# Tabulated elastic constant C44 and Poisson's ratio of crystals of space group R3m that contain phosphorus

The following table contains calculated values of the elastic constant C44 and Poisson's ratio for 10 crystals of space group R3m that contain phosphorus. The calculations were performed in UPET with PET-OMat-S.

| crystal | C44 (GPa) | Poisson's ratio |
|---|---|---|
| AlGa4P5 | 44 | 0.2342 |
| GaAlP2 | 43 | 0.2431 |
| Al3Ga2As4P | 36 | 0.2459 |
| Al3Ga2Sb4P | 27 | 0.2546 |
| GaInSbP | 25 | 0.2560 |
| Al3GaInP5 | 39 | 0.2581 |
| Al4InAs2P3 | 35 | 0.2628 |
| K4MgAsP | 6 | 0.2645 |
| In5As2P3 | 25 | 0.2693 |
| ZnGeAsP | 30 | 0.3280 |

At 0.3280, the Poisson's ratio of ZnGeAsP is the highest in this set. That of AlGa4P5, at 0.2342, is the lowest. As a rule, though not without exceptions, the crystals with the higher Poisson's ratio are those with the lower elastic constant C44. The tendency is not followed by ZnGeAsP and GaInSbP. Here ZnGeAsP has the higher Poisson's ratio, 0.3280 compared with 0.2560, while its elastic constant C44 of 30 GPa is higher than the value of 25 GPa for GaInSbP. A further exception concerns Al3GaInP5 and Al3Ga2Sb4P: Al3GaInP5 has the higher Poisson's ratio (0.2581 against 0.2546), yet its elastic constant C44 (39 GPa) is higher than that of Al3Ga2Sb4P (27 GPa). A mean Poisson's ratio of 0.2487 is obtained for the 6 crystals that contain gallium, against 0.2812 for all others.